We report the calculated density and basal-plane thermal expansion coefficient at 300 K of 6 crystals of space group R3m. All values come from PET-OMAD-S runs in UPET.

\begin{tabular}{lrr}
\hline
crystal & density (g/cm³) & basal-plane thermal expansion coefficient at 300 K (×10⁻⁶/K) \\
\hline
Si7Ge & 2.75 & 2.8 \\
GaInP2 & 4.50 & 3.4 \\
AlGa3Sb4 & 5.24 & 7.3 \\
InBSbN & 6.38 & 7.8 \\
GaBAs2 & 5.32 & 6.8 \\
K4ZnAsP & 2.27 & 41.0 \\
\hline
\end{tabular}

Knowing the density of a crystal in this table says little about its basal-plane thermal expansion coefficient at 300 K. The density spans from 2.27 g/cm³ for K4ZnAsP to 6.38 g/cm³ for InBSbN.